Crystals that contain manganese, calculated shear modulus and minimum optical phonon frequency

For 14 crystals that contain manganese we calculated the shear modulus and minimum optical phonon frequency with SevenNet-0 in SevenNet 0.13.0. The values are set out in the following table. The mean atomic mass is not a calculated result: it follows directly from the chemical formula.

```
crystal      structure  shear modulus (GPa)  mean atomic mass (u)  min. optical phonon at Γ (cm⁻¹)
Ca2MnFeSi2       P-4m2                24.78                  41.2                           135.54
MnFeMo4B4         P4/m                82.90                  53.8                           110.44
TiMnCo            Imma                46.36                  53.9                            91.22
MnCu5             P2/m                35.51                  62.1                            84.91
MnFe5             C2/m                55.67                  55.7                            80.67
MnFeNi9Pt         P4mm                59.65                  69.5                            80.02
ScMn2AlAs         I4mm                21.44                  51.3                            77.18
Mn3CdGe2        P6/mmm                40.80                  70.4                            45.55
MnCo2Pt5          Cmmm                49.27                 143.5                            37.51
MnHI          P6_3/mmc                12.26                  60.9                            35.71
Sr2Mn2ZnSn3       I4mm                15.00                  88.3                            32.56
BaMnCoGe2         Fdd2                15.44                  79.3                            29.48
Ca2VMnO6        P4/mmm                62.64                  28.2                          -124.88
Ca2TiMnO6        Fm-3m                81.61                  27.9                          -193.83
```

At the top of the range for minimum optical phonon frequency is Ca2MnFeSi2, with 135.54 cm⁻¹. At the bottom is Ca2TiMnO6, with -193.83 cm⁻¹. The mean atomic mass and the minimum optical phonon frequency do not appear to be related in any consistent way here. Averaged over the 3 crystals that contain calcium, the minimum optical phonon frequency is -61.06 cm⁻¹. For the others the mean is 64.11 cm⁻¹.

For clarity, any negative phonon frequency listed in the table stands for an imaginary mode and signifies that the structure is not stable in this form.